Crystals of space group P3m1 and their mean nearest-neighbour distance and density

This table covers 16 crystals of space group P3m1. It gives their mean nearest-neighbour distance and density, calculated with PBE+D3(BJ). The program was VASP. The mean atomic mass is taken directly from the formula.

```
crystal      mean atomic mass (u)  mean nearest-neighbour distance (Å)  density (g/cm³)
HfSbCl                     111.90                                2.732            8.046
ZrHf4TeSe9                 109.57                                2.683            7.389
ZnCdTe2                    108.25                                2.690            5.729
Cd2HgTeS2                  102.86                                2.592            6.037
Zr2Te2SeS                   91.45                                2.726            5.879
NbW3Se4S4                   90.71                                2.476            7.981
Zr2Hf2Se5S3                 85.87                                2.611            6.121
GePbCS                      80.98                                2.296            6.709
Mo2TeSeS2                   77.10                                2.500            6.603
W2Sn2SeS7                   75.71                                2.512            6.324
Ti4Te3Se3S2                 72.94                                2.562            5.436
WMo3Se3S5                   72.41                                2.434            6.619
AlAuO2                      63.99                                1.895            8.338
Ga8P3N5                     45.05                                2.063            4.547
CdSiN2                      42.13                                1.834            5.764
SiGeN2                      32.18                                1.824            4.056
```

HfSbCl has the largest mean nearest-neighbour distance in the table, 2.732 Å. SiGeN2 has the smallest mean nearest-neighbour distance, 1.824 Å. As a rule, the mean atomic mass is higher where the mean nearest-neighbour distance is larger. The rule is not strict. An exception: Ti4Te3Se3S2 has a larger mean nearest-neighbour distance than NbW3Se4S4 (2.562 Å against 2.476 Å). Its mean atomic mass is lower all the same (72.94 u against 90.71 u). Zr2Te2SeS and ZrHf4TeSe9 form a further exception. With 2.726 Å, Zr2Te2SeS has a larger mean nearest-neighbour distance than ZrHf4TeSe9 with 2.683 Å. But the mean atomic mass of Zr2Te2SeS is lower: 91.45 u for Zr2Te2SeS, 109.57 u for ZrHf4TeSe9.